The table lists 8 crystals of space group P3m1 that contain nitrogen with their elastic constant C11 and Poisson's ratio, calculated with PBE in CP2K.

| crystal | C11 (GPa) | Poisson's ratio |
|---|---|---|
| ScAlInN3 | 374.7 | 0.25 |
| GaBPN | 334.1 | 0.19 |
| Al2AsN | 139.5 | 0.30 |
| InSbAsN | 89.8 | 0.36 |
| In2PN | 115.5 | 0.32 |
| YScInN3 | 329.2 | 0.26 |
| AlBPN | 362.1 | 0.21 |
| GaAlN2 | 345.0 | 0.24 |

Crystals with a higher elastic constant C11 mostly have a lower Poisson's ratio. For ScAlInN3 and GaBPN, the elastic constant C11 is 374.7 GPa and 334.1 GPa, and the Poisson's ratio is 0.25 and 0.19. Here the crystal with the higher elastic constant C11 has the higher Poisson's ratio, against the tendency. A mean Poisson's ratio of 0.30 holds for the 4 crystals that contain indium, against 0.23 for the rest.